Volume per atom and formation energy in a set of crystals of four elements

For 13 crystals of four elements, I calculated volume per atom and formation energy with PBE in the unnamed code, and the table collects them. Mean atomic masses are taken from the formulas rather than calculated.

| crystal | structure | volume per atom (Å³) | formation energy (eV/atom) | mean atomic mass (u) |
|---|---|---|---|---|
| GaIn2Sb2P | Cm | 30.669 | -0.16 | 95.64 |
| GaIn2Te2S2 | Pm | 30.468 | -0.33 | 88.38 |
| CdHg5SeS5 | Pm | 27.346 | -0.24 | 112.89 |
| GeSb2Te2S2 | I-4m2 | 27.181 | 0.00 | 90.78 |
| LaLuTa2S8 | Cm | 24.001 | -1.27 | 77.69 |
| In2NiCuAg4 | Pmm2 | 17.181 | 0.03 | 97.92 |
| NaLiI6O16 | P-4 | 16.446 | -0.56 | 43.64 |
| TiWGeC | R3m | 13.642 | -0.37 | 79.09 |
| SrRu2PbO6 | P4mm | 12.553 | -1.32 | 59.30 |
| AlAgSb4O12 | P2/m | 12.388 | -1.31 | 45.22 |
| Zr3HfCN3 | Amm2 | 12.272 | -1.56 | 63.27 |
| Al2Ga3InN6 | Cm | 12.034 | -0.62 | 38.50 |
| Ca4Mn2Ga2O11 | P4/mmm | 11.546 | -2.19 | 30.82 |

In2NiCuAg4 has the highest formation energy here (0.03 eV/atom), and Ca4Mn2Ga2O11 the lowest (-2.19 eV/atom). There is a tendency for formation energy and mean atomic mass to rise together: where the formation energy is higher, the mean atomic mass is usually higher too. Not every crystal follows the trend. For Al2Ga3InN6 the formation energy is -0.62 eV/atom, higher than the -1.56 eV/atom of Zr3HfCN3, and still its mean atomic mass (38.50 u) is lower than that of Zr3HfCN3 (63.27 u). Splitting the table, the 4 crystals that contain oxygen average -1.34 eV/atom in formation energy, and the others -0.50 eV/atom. PBE usually gives volumes slightly larger than measured, so the densities come out slightly too low.